**Band gap and Grüneisen parameter for crystals that contain zinc**

The table lists the band gap and Grüneisen parameter of 13 crystals that contain zinc, calculated with PBEsol in Quantum ESPRESSO.

```
crystal       structure  band gap (eV)  Grüneisen parameter at 300 K
TiZnIr2          P4/mmm            0.0                         2.069
ZrZnCu2         Heusler            0.0                         1.906
ZnBe2Cu3          P-3m1            0.0                         1.934
SrZnSbF          P4/nmm            0.0                         1.413
BaZn2Si2         I4/mmm            0.0                         1.553
NaZn2       cubic Laves            0.0                         1.794
Li2ZnCdAs2        P-4m2            0.2                         1.338
CaZnSbF          P4/nmm            0.3                         1.562
ZnHgS2              R3m            0.3                         0.560
ZnCdSe2            P3m1            0.6                         0.587
ZnSe        zinc blende            1.2                         0.802
Zn3BeSe4          P-43m            1.9                         0.841
ZnBeS2              R3m            2.7                         0.876
```

Range of the Grüneisen parameter: from 0.560 for ZnHgS2 to 2.069 for TiZnIr2. Where the band gap is larger, the Grüneisen parameter is usually smaller. ZnBeS2 has a larger band gap than ZnHgS2 (2.7 eV against 0.3 eV). Its Grüneisen parameter is nevertheless larger: 0.876 against 0.560. Likewise, CaZnSbF has a larger band gap than SrZnSbF (0.3 eV, 0.0 eV), and still its Grüneisen parameter of 1.562 is larger than the 1.413 found for SrZnSbF. Mean Grüneisen parameter: 0.743 for the 3 crystals that contain selenium, 1.500 for the rest.